Listed below are 15 antimony-doped crystals, each with its density of states near the Fermi level, change in volume per atom and distance to the site's neighbours as calculated with HSE06 in the unnamed code.

| crystal | crystal structure | defect | DOS within 0.4 eV of the Fermi level (states/eV per atom) | change in volume (%) | mean distance to neighbours (Å) |
|---|---|---|---|---|---|
| Zr5Si3 | P6_3/mcm | Sb-doped, cell of 48 atoms | 0.38 | 0.9 | 2.99 |
| Cr3Si | Pm-3n | Sb-doped, cell of 32 atoms | 0.47 | 3.1 | 2.68 |
| Cu2GeSe3 | Imm2 | Sb-doped, cell of 30 atoms | 0.13 | 1.4 | 2.53 |
| Ba2Nb5O9 | P4/mmm | Sb-doped, cell of 32 atoms | 0.16 | 4.0 | 2.29 |
| MoP2 | Cmc2_1 | Sb-doped, cell of 36 atoms | 0.12 | 1.9 | 2.39 |
| RuSi | CsCl type | Sb-doped, cell of 32 atoms | 0.12 | 2.5 | 2.59 |
| LaNiAuSn2 | Cmme | Sb-doped, cell of 30 atoms | 0.31 | 0.0 | 2.75 |
| ScInTe2 | R3m | Sb-doped, cell of 28 atoms | 0.10 | -1.0 | 2.96 |
| Cu2GeS3 | Imm2 | Sb-doped, cell of 30 atoms | 0.11 | 2.6 | 2.52 |
| Fe | fcc | Sb-doped, cell of 27 atoms | 0.51 | 2.3 | 2.69 |
| Ti5Sn3 | P6_3/mcm | Sb-doped, cell of 32 atoms | 0.52 | -0.1 | 2.90 |
| RuO2 | Pa-3 | Sb-doped, cell of 24 atoms | 0.32 | 2.3 | 2.00 |
| CuSn | NiAs type | Sb-doped, cell of 32 atoms | 0.27 | 0.2 | 2.70 |
| Ti5Si3 | P6_3/mcm | Sb-doped, cell of 48 atoms | 0.42 | 1.2 | 2.79 |
| GeSn2Te4 | P-1 | Sb-doped, cell of 35 atoms | 0.31 | 0.4 | 3.06 |

Between Sb-doped ScInTe2 and Sb-doped Ba2Nb5O9 lies the full spread in change in volume per atom, from -1.0 % to 4.0 %. A larger change in volume per atom is, for the most part, accompanied by a smaller distance to the site's neighbours. One exception is Sb-doped Cr3Si: its change in volume per atom is larger than that of Sb-doped MoP2 (3.1 % against 1.9 %), yet its distance to the site's neighbours, 2.68 Å, is larger than that of Sb-doped MoP2, 2.39 Å.